### Computed substitution energy and density of states near the Fermi level for a set of point defects in crystals that contain titanium

Listed below are the substitution energy and density of states near the Fermi level of 13 point defects in crystals that contain titanium, as calculated using PBE and the VASP code.

| crystal | crystal structure | defect | substitution energy (eV) | DOS within 0.4 eV of the Fermi level (states/eV per atom) |
|---|---|---|---|---|
| TiTaAl6 | P4/mmm | V-doped, +1% biaxial strain in the (001) plane, cell of 32 atoms | 0.56 | 0.3 |
| TiCoNiSi6 | P3m1 | Ru-doped, cell of 36 atoms | 0.79 | 0.3 |
| ZrHf2TiN4 | P2/m | Sn-doped, cell of 32 atoms | 6.25 | 0.4 |
| HfTi3Si4 | Pm | Zr-doped, cell of 32 atoms | -0.18 | 0.4 |
| HfTiN2 | P4/mmm | O-doped, cell of 32 atoms | -1.30 | 0.4 |
| Ti3WSi8 | Amm2 | Sn-doped, cell of 48 atoms | 1.45 | 0.4 |
| TiTa2WSi4 | Pmm2 | Sc-doped, cell of 32 atoms | -0.10 | 0.5 |
| HfTiN | Cmmm | C-doped, cell of 24 atoms | 1.76 | 0.5 |
| HfTi2MoN4 | P3m1 | V-doped, cell of 32 atoms | 0.61 | 0.5 |
| TiAs | P6_3/mmc | Sn-doped, cell of 32 atoms | 1.54 | 0.6 |
| TiAu4 | I4/m | Mo-doped, cell of 30 atoms | 2.79 | 0.6 |
| TiTaMo6 | P4/mmm | Mg-doped, cell of 32 atoms | 2.20 | 0.7 |
| Ti2CdPb | Pmmm | Al-doped, cell of 32 atoms | -0.53 | 0.9 |

The substitution energy and the density of states near the Fermi level appear to be unrelated in this table. The substitution energy ranges from -1.30 eV for O-doped HfTiN2 to 6.25 eV for Sn-doped ZrHf2TiN4.

Only neutral defects are treated, and their energies are referenced to the pure elements, with which atoms are exchanged.